## Crystals of three elements, with calculated Fermi velocity and density of states near the Fermi level

This page collects calculated values of Fermi velocity and density of states near the Fermi level for 10 crystals of three elements. All calculations were carried out in GPAW with r2SCAN. Before these calculations, all structures were relaxed with PBEsol.

| crystal | structure | mean Fermi velocity (×10⁵ m/s) | DOS within 0.2 eV of the Fermi level (states/eV per atom) |
|---|---|---|---|
| Al2AsP | R-3m | 7.1 | 0.28 |
| AlCuPt | I4mm | 9.1 | 0.33 |
| TaNbC2 | P-3m1 | 4.8 | 0.39 |
| InAg2Ge | Heusler | 9.2 | 0.48 |
| In2AsP | R-3m | 6.9 | 0.50 |
| ScHfCu2 | Pm | 3.0 | 0.54 |
| Ti2AlGa | Pmmm | 3.7 | 0.71 |
| TiGaNi2 | Heusler | 3.1 | 0.78 |
| Ti2CoCu | P4mm | 2.5 | 0.83 |
| FeNiTe2 | P-3m1 | 3.2 | 0.84 |

The highest density of states near the Fermi level in the table belongs to FeNiTe2 (0.84 states/eV per atom), and the lowest to Al2AsP (0.28 states/eV per atom). There is a general tendency for the Fermi velocity to decrease as the density of states near the Fermi level increases, with some departures from it. InAg2Ge and Al2AsP run counter to this tendency. InAg2Ge has the higher density of states near the Fermi level of the two, 0.48 states/eV per atom against 0.28 states/eV per atom, but a higher Fermi velocity, 9.2 ×10⁵ m/s against 7.1 ×10⁵ m/s. A second departure is seen for FeNiTe2 relative to ScHfCu2: the density of states near the Fermi level of FeNiTe2 is higher, 0.84 states/eV per atom versus 0.54 states/eV per atom, whereas its Fermi velocity is higher, 3.2 ×10⁵ m/s versus 3.0 ×10⁵ m/s. For the 3 entries that contain titanium, the density of states near the Fermi level averages 0.77 states/eV per atom. The corresponding mean for the other entries is 0.48 states/eV per atom.